## Maximum shift of a host atom and outward shift of the neighbours of point defects in crystals that contain potassium

For 12 point defects in crystals that contain potassium, the maximum shift of a host atom and outward shift of the neighbours were calculated with MACE-MPA-0 using MACE 0.3.16 and are given below.

```
crystal	crystal structure	defect	max. shift of a host atom (Å)	mean outward shift of neighbours (Å)
KIr4O8	I4/m	Ir vacancy, cell of 25 atoms	0.81	0.16
K4IrO4	I4/m	Ir vacancy, cell of 35 atoms	0.79	0.78
K2PtBr4	P4/mmm	Pt vacancy, +2.4% biaxial strain in the (001) plane, cell of 27 atoms	0.60	0.60
K2MoO4	spinel	O vacancy, cell of 27 atoms	0.50	0.50
KLi4NbO5	P-1	O vacancy (site 3 of 5), cell of 43 atoms	0.41	0.19
K4BeAsP	R3m	P-on-Be antisite, cell of 28 atoms	0.40	-0.07
CsKH2F4	I422	Cs-on-K antisite, −1.5% biaxial strain in the (001) plane, cell of 32 atoms	0.22	0.19
KNiP3O9	R3	O vacancy (site 3 of 3), cell of 27 atoms	0.17	-0.13
KH	rock salt	H vacancy, cell of 31 atoms	0.15	0.15
KMnBi	P4/nmm	Mn vacancy, cell of 23 atoms	0.13	-0.05
CsKTeCl6	F-43m	Cs vacancy, cell of 35 atoms	0.07	0.06
K2Hg2BiSb	P-6m2	Bi-on-Sb antisite, cell of 24 atoms	0.05	0.05
```

The largest outward shift of the neighbours in the table is found for the Ir vacancy in K4IrO4 (0.78 Å), the smallest for the O vacancy in KNiP3O9 (-0.13 Å). In most cases, the maximum shift of a host atom is larger where the outward shift of the neighbours is larger. The tendency is not followed by the O vacancy in K2MoO4 and the Ir vacancy in KIr4O8. Although the outward shift of the neighbours of the O vacancy in K2MoO4 is larger (0.50 Å against 0.16 Å), its maximum shift of a host atom is smaller than that of the Ir vacancy in KIr4O8 (0.50 Å against 0.81 Å).